Computed band gaps for crystals of three elements

For 10 crystals of three elements, the band gaps come from calculations with HSE06+D3(BJ)-ATM in the unnamed plane-wave code. The table collects them. All structures come from an earlier relaxation with PBEsol. The formula alone gives the mean atomic mass. No calculation was needed for it.

| crystal | structure | band gap (eV) | mean atomic mass (u) |
|---|---|---|---|
| SrRuO3 | cubic perovskite | 0.000 | 47.34 |
| In3Ag5O4 | Cm | 0.158 | 78.98 |
| Cd5HgS6 | P3m1 | 1.696 | 79.58 |
| Au2BrCl | I4_1md | 2.396 | 127.32 |
| Zn3CdS4 | Amm2 | 3.052 | 54.60 |
| AlGa5N6 | P3m1 | 3.447 | 38.30 |
| CuScO2 | R-3m | 3.592 | 35.12 |
| Mg2Zn3S5 | R3m | 3.622 | 40.51 |
| Sc3InO6 | R3 | 5.662 | 34.57 |
| TiSiO4 | C2 | 5.664 | 23.32 |

The largest band gap belongs to TiSiO4, at 5.664 eV. The smallest belongs to SrRuO3, at 0.000 eV. As a tendency, the band gap is smaller in crystals whose mean atomic mass is higher. An exception to the trend: Au2BrCl has a higher mean atomic mass than SrRuO3 (127.32 u against 47.34 u), but a larger band gap (2.396 eV against 0.000 eV).